The following table contains the ionisation energy, mean nearest-neighbour distance and band gap of 6 films that contain silicon. None of the values are measured. They were obtained from calculations with HSE06 in VASP.

```
crystal          crystal structure    film  ionisation energy (eV)  mean nearest-neighbour distance (Å)  band gap (eV)
Cu2SiSeS2(010)                Imm2   5.5 Å                   5.456                               2.1805           1.68
CdAg2SiTe4(100)              I-42m  15.7 Å                   5.888                               2.6055           1.49
SiN2(001)                     Pa-3   8.9 Å                   6.656                               1.5856           4.81
LiInSi2O6(001)                C2/c   5.1 Å                   7.019                               1.6784           2.93
SiGeN2O(010)                    Cc  11.3 Å                   7.439                               1.6768           3.97
GaSiO3(11-20)                P-31m   9.4 Å                   8.194                               1.7562           4.77
```

Crystals with a larger mean nearest-neighbour distance tend to have a smaller band gap, although the relation is not strict. A case that does not fit is that of GaSiO3(11-20) and LiInSi2O6(001). The mean nearest-neighbour distance is 1.7562 Å for GaSiO3(11-20) and 1.6784 Å for LiInSi2O6(001), and the band gap is 4.77 eV and 2.93 eV, so the crystal with the larger mean nearest-neighbour distance here has the larger band gap. Among the crystals in the table, CdAg2SiTe4(100) has the largest mean nearest-neighbour distance, at 2.6055 Å, and SiN2(001) the smallest, at 1.5856 Å.